### Results for crystals of space group P-6m2: net spin moment per atom and density of states near the Fermi level

Each of the 18 crystals of space group P-6m2 below was calculated with LDA in GPAW, and the table gives the resulting net spin moment per atom and density of states near the Fermi level. All structures used here come from an earlier relaxation with PBE+D3(BJ).

```
crystal    net moment per atom (μB)  DOS within 0.2 eV of the Fermi level (states/eV per atom)
TiReSe4                       0.000                                                       0.75
ReWSe4                        0.000                                                       0.58
TaReSe2S2                     0.000                                                       0.72
ReTeS                         0.000                                                       0.87
ReWSe2S2                      0.000                                                       0.52
TiWTe2S2                      0.000                                                       0.63
TiTeS                         0.000                                                       0.83
ReTeSe                        0.000                                                       0.97
TiReS4                        0.000                                                       0.72
TiReTe2S2                     0.018                                                       0.85
VGaTe4                        0.081                                                       0.90
VBiTe4                        0.101                                                       0.74
VMoSe4                        0.102                                                       0.44
TaVS4                         0.110                                                       0.76
NbVSe4                        0.115                                                       0.78
NbMnS4                        0.161                                                       0.71
TaMnS4                        0.167                                                       0.69
TaFeS4                        0.206                                                       0.69
```

Knowing the density of states near the Fermi level of a crystal in this set says little about its net spin moment per atom. With a density of states near the Fermi level of 0.72 states/eV per atom for TaReSe2S2 and 0.71 states/eV per atom for NbMnS4, the two are close in density of states near the Fermi level. Their net spin moments per atom, 0.000 μB and 0.161 μB, are not. A calculation of this type cannot show that a crystal can be made. Several of the crystals here are so far only on paper.